Calculated band gaps for crystals that contain lead

The table lists the band gaps of 9 crystals that contain lead, calculated with LDA in Quantum ESPRESSO. The structures are relaxed with r2SCAN first and then used as they are. The mean atomic mass column reflects the formula of each crystal, not a computed value.

```
crystal       structure  band gap (eV)  mean atomic mass (u)
IrPb          CsCl type          0.000                199.71
AuPdPb4            I422          0.000                188.70
Pb5Te2SeS2         I4mm          0.571                143.43
SnPb2Se3          P-3m1          0.000                128.34
Cd2Pb3Se5          C2/m          0.349                124.13
Cs4CdPb3Br12      Im-3m          1.392                111.22
Nb2PbC         P6_3/mmc          0.000                101.26
SrSn2PbO6         P-6m2          2.413                 62.82
LaTiAlPbO6       P4/nmm          1.579                 51.70
```

Crystals with a higher mean atomic mass mostly have a smaller band gap. Pb5Te2SeS2 and Nb2PbC go the other way. Pb5Te2SeS2 has the higher mean atomic mass, 143.43 u against 101.26 u, and still its band gap is larger, 0.571 eV against 0.000 eV.